Calculated lattice parameter a, density, electron mean free path at 300 K and formation energy of crystals of space group R-3c

Using PBEsol as implemented in the unnamed plane-wave code, we computed the lattice parameter a, density, electron mean free path at 300 K and formation energy of 6 crystals of space group R-3c. The table below summarizes these values.

| crystal | a (Å) | density (g/cm³) | electron mean free path at 300 K (nm) | formation energy (eV/atom) |
|---|---|---|---|---|
| Zr3C | 5.6721 | 6.44 | 2.33 | -0.43 |
| Zr3N | 5.6113 | 6.76 | 2.96 | -1.02 |
| NbAl5 | 5.0190 | 3.93 | 17.14 | -0.24 |
| TiAl5 | 4.9904 | 3.17 | 4.88 | -0.21 |
| Al5Mo | 4.9113 | 4.21 | 11.59 | -0.24 |
| Al5W | 4.9048 | 5.82 | 12.14 | -0.15 |

Of all the entries, NbAl5 reaches the longest electron mean free path at 300 K, 17.14 nm, whereas Zr3C shows the shortest, 2.33 nm. Crystals with a longer electron mean free path at 300 K tend to have a smaller lattice parameter a. The trend does not hold for NbAl5 and Al5Mo. Although the electron mean free path at 300 K of NbAl5, 17.14 nm, is longer than that of Al5Mo, 11.59 nm, its lattice parameter a is larger, at 5.0190 Å against 4.9113 Å.